### Crystals of four elements and their calculated net spin moment per atom and band gap

In a series of VASP 6.6.1 calculations with PBE0, the net spin moment per atom and band gap were determined for 10 crystals of four elements, and the table summarizes the outcome. As a preliminary step, the crystal structures had been relaxed with PBE, and these structures were then used unchanged. The mean atomic mass listed for each crystal follows from its formula alone and does not come from the calculations.

```
crystal    structure  mean atomic mass (u)  net moment per atom (μB)  band gap (eV)
LiHfFeO4       I-4m2                  43.6                     0.000          4.775
NaCrP2S7          C2                  32.9                     0.273          3.579
LaYCr2O6          R3                  42.8                     0.000          5.191
YFeBi2O6          R3                  65.9                     0.500          3.940
AlFeBi2O6         R3                  59.7                     0.500          3.893
CsCrP2Se7         C2                  72.7                     0.273          2.855
V2CdP4O14        P-1                  26.8                     0.191          3.813
Gd4SeSO4        P2/m                  80.4                     2.800          4.288
LuFeBi2O6         R3                  74.5                     0.500          4.005
Na5CoSO2      P4/mmm                  26.4                     0.222          3.215
```

If only the 3 crystals that contain sulfur are considered, the average net spin moment per atom is 1.098 μB, whereas the other crystals give an average of 0.281 μB. Crystals with a larger net spin moment per atom tend to have a higher mean atomic mass as well, although the trend is not strict.

One pair that departs from this trend is Na5CoSO2 and LiHfFeO4. Although the net spin moment per atom of Na5CoSO2 is larger (0.222 μB compared with 0.000 μB), its mean atomic mass of 26.4 u is lower than the 43.6 u found for LiHfFeO4. A second departure from this tendency appears for AlFeBi2O6 and CsCrP2Se7: although AlFeBi2O6 has the larger net spin moment per atom (0.500 μB against 0.273 μB), its mean atomic mass of 59.7 u is lower than the 72.7 u found for CsCrP2Se7.